Crystals of space group P2/m and their calculated density of states near the Fermi level, degree of spin polarisation near the Fermi level and maximum atomic spin moment

Calculations with WC, carried out in GPAW, provide the density of states near the Fermi level, degree of spin polarisation near the Fermi level and maximum atomic spin moment of the 7 crystals of space group P2/m listed in the table below. The crystal structures used in these calculations had previously been relaxed with PBEsol. The column for the mean atomic mass is derived from the formula of each crystal rather than from the calculations.

```
crystal     DOS within 0.2 eV of the Fermi level (states/eV per atom)  degree of spin polarisation (%)  max. spin moment of an atom (μB)  mean atomic mass (u)
MnFe2Ni3                                                          1.0                               25                             2.409                  57.1
Co3Ni                                                             0.8                               62                             1.681                  58.9
MnFeNi3Pd3                                                        0.7                               43                             3.458                  75.8
Co2CuAg3                                                          0.9                               66                             1.686                  84.2
Co4PdPt2Rh                                                        1.1                               58                             1.898                 104.4
Co4PdPt2Ir                                                        1.1                               49                             1.896                 115.6
MnFePd3Pt3                                                        0.8                                1                             3.643                 126.9
```

Of the crystals in the table, MnFePd3Pt3 has the largest maximum atomic spin moment (3.643 μB) and Co3Ni the smallest (1.681 μB). On the whole, the maximum atomic spin moment is smaller where the degree of spin polarisation near the Fermi level is higher. MnFeNi3Pd3 departs from this tendency: its degree of spin polarisation near the Fermi level is higher than that of MnFe2Ni3 (43 % against 25 %), yet its maximum atomic spin moment is larger (3.458 μB against 2.409 μB).